### Computed Debye temperature, formation energy and volume per atom for crystals that contain oxygen

For 17 crystals that contain oxygen I ran SevenNet-0+D3(BJ) calculations in SevenNet to get the Debye temperature, formation energy and volume per atom. The values are in the table.

```
crystal    structure  elastic Debye temperature (K)  formation energy (eV/atom)  volume per atom (Å³)
Si4SN4O           Cm                            725                     −1.3908                  12.4
ZrGeO4          Cmmm                            621                     −2.5060                  11.3
AlGaCu2O4      P-3m1                            484                     −1.7461                  10.5
Zn2GeSnO6       C2/m                            474                     −1.6178                  11.6
LiSn2BiO6     P4/mmm                            465                     −1.5085                  13.2
La2ScAlO6       C2/m                            460                     −3.5505                  12.0
Sr2ZrTiO6       Amm2                            420                     −3.2749                  13.5
ZnO        rock salt                            417                     −1.3919                  10.0
Ta5NbO15          P1                            376                     −2.7630                  13.1
KNbO3            R3m                            366                     −2.5376                  13.3
MgZnGeO4          Cm                            363                     −1.8637                  12.0
RbK2Nb3O9       P3m1                            350                     −2.5117                  13.5
HfGeO4          C2/m                            324                     −2.6178                  12.9
LiInO2      P4_12_12                            302                     −1.7622                  13.5
CsCdCO3F       P-6m2                            246                     −1.7521                  15.9
Nb4Cu2O11       C2/m                            241                     −2.0751                  14.1
MgHg3O4           Pm                            145                     −0.8571                  16.3
```

Crystals with a larger volume per atom mostly have a lower Debye temperature, though not in every case. I note Si4SN4O as an exception. Against ZnO, it has the larger volume per atom (12.4 Å³ against 10.0 Å³), while its Debye temperature is higher (725 K against 417 K). Si4SN4O has the highest Debye temperature in the table (725 K), and MgHg3O4 has the lowest Debye temperature (145 K).